### Elastic constant C11, minimum optical phonon frequency, bulk modulus and shear modulus of crystals of three elements, a worked exercise

The table below lists the elastic constant C11, minimum optical phonon frequency, bulk modulus and shear modulus of 6 crystals of three elements, all calculated with PBEsol+U in the unnamed code.

| crystal | structure | C11 (GPa) | min. optical phonon at Γ (cm⁻¹) | bulk modulus (GPa) | shear modulus (GPa) |
|---|---|---|---|---|---|
| MgZnSe2 | P3m1 | 82 | 50.9 | 54.5 | 19 |
| SnSiO4 | F-43m | 125 | -120.5 | 110.1 | 22 |
| Zn2TeSe | P3m1 | 90 | 44.2 | 55.4 | 25 |
| SrCeO3 | P3m1 | 198 | 113.2 | 112.5 | 37 |
| ScAuO2 | R-3m | 211 | 111.2 | 150.4 | 44 |
| LiCuS | half-Heusler | 121 | 180.2 | 72.4 | 44 |

The highest minimum optical phonon frequency in the table belongs to LiCuS, at 180.2 cm⁻¹, and the lowest to SnSiO4, at -120.5 cm⁻¹. As a general tendency, where the minimum optical phonon frequency is higher, the shear modulus is higher too. Compare MgZnSe2 with SnSiO4. The minimum optical phonon frequency of MgZnSe2 is higher (50.9 cm⁻¹ against -120.5 cm⁻¹), while its shear modulus is lower (19 GPa against 22 GPa). In the table, a negative phonon frequency stands for an imaginary one. An imaginary frequency tells us that the structure is not stable in this form.